Crystals of space group P6_3/mmc: elastic constant C33 and minimum optical phonon frequency

We calculated the elastic constant C33 and minimum optical phonon frequency of 7 crystals of space group P6_3/mmc with MACE-MPA-0+D3(BJ), using MACE, and collected the results in the table. The mean atomic mass is not a calculated result. It follows directly from the formula.

```
crystal  mean atomic mass (u)  C33 (GPa)  min. optical phonon at Γ (cm⁻¹)
InTe                   121.21      31.65                             16.6
Cs3AgO                 104.52      33.35                             23.0
InSe                    96.90      45.28                             16.3
KLiS2                   27.54      47.19                             26.8
InS                     73.44      75.71                             27.0
KLiO2                   19.51      88.06                            -29.1
ScAlO3                  23.99     284.05                            134.2
```

There is a clear tendency in the table. Crystals whose elastic constant C33 is higher usually have a mean atomic mass that is lower. Not every pair follows this. For InS and KLiS2 the elastic constant C33 is 75.71 GPa and 47.19 GPa, and the mean atomic mass is 73.44 u and 27.54 u, so InS has the higher elastic constant C33 but the higher mean atomic mass.

Read any negative frequency in the table as an imaginary frequency. It tells you the structure is not stable in this form.